## Density of states near the Fermi level and work function of films with (110) faces

For this exercise I calculated the density of states near the Fermi level and work function of 14 films with (110) faces with LDA, running GPAW, and collected the results in the table below.

| crystal | crystal structure | film | DOS within 0.2 eV of the Fermi level (states/eV per atom) | work function (eV) |
|---|---|---|---|---|
| Hf2Ta3(110) | C2/m | 8.8 Å | 1.3 | 4.25 |
| ZrHfC2(110) | P4/mmm | 9.2 Å | 0.2 | 4.28 |
| PtSn4(110) | Ccce | 8.3 Å | 0.5 | 4.42 |
| W3Si4Ge2(110) | C2/m | 7.6 Å | 0.5 | 4.53 |
| CdNi2O3(110) | – | 9 Å, Cd at the surface | 0.7 | 4.65 |
| MnZnS2(110) | P4/mmm | 4.9 Å | 0.4 | 4.72 |
| MnCrGe2(110) | Heusler | 6.2 Å | 0.9 | 4.76 |
| Nb(110) | bcc | 13.8 Å | 1.3 | 4.77 |
| TiTaSi2Ge2(110) | F222 | 6.3 Å | 0.6 | 4.78 |
| NbAlRu2(110) | Heusler | 4.3 Å | 0.8 | 4.86 |
| Mo(110) | – | 9 Å, Mo at the surface | 0.9 | 4.89 |
| Au(110) | fcc | 17.2 Å | 0.3 | 4.98 |
| MnFe2Si(110) | Heusler | 7.7 Å | 1.0 | 5.13 |
| Co2NiSi6(110) | Immm | 12.2 Å | 0.3 | 5.14 |

Work function does not follow density of states near the Fermi level here in any way I can make out.